## Computed effective electron mass and band gap for a set of crystals of three elements

This section turns to 8 crystals of three elements, whose effective electron mass and band gap were computed with LAK as implemented in VASP and are listed in the table that follows. Before these calculations were carried out, the crystal structures had been relaxed with a different method, r2SCAN. Whereas the other quantities were calculated, the mean atomic mass is obtained directly from the formula of each crystal.

```
crystal   structure  mean atomic mass (u)  electron mass (mₑ)  band gap (eV)
In8As5P3         Pm                 86.63                 0.1          0.872
Mg3ZnO4       Pm-3m                 25.29                 0.3          3.346
Sc5InN6        Cmmm                 35.30                 0.3          0.974
AgNbO3         R-3c                 49.75                 0.5          1.699
Sr3AlAs3       Cmce                 73.52                 0.6          1.464
ZrSnO4           C2                 45.66                 0.7          3.277
CrMoO6         Amm2                 30.49                 1.0          1.791
ZrAl2O5        Cmcm                 28.15                 1.4          5.406
```

Of all the crystals listed, ZrAl2O5 shows the largest band gap (5.406 eV), while the smallest band gap belongs to In8As5P3 (0.872 eV). In most cases, a crystal whose mean atomic mass is higher than that of another has the smaller band gap of the two, though some pairs depart from this pattern. The comparison between AgNbO3 and Sc5InN6 does not fit this picture. The mean atomic mass of AgNbO3 is 49.75 u, higher than the 35.30 u of Sc5InN6, but the band gap of AgNbO3 is larger, at 1.699 eV compared with 0.974 eV.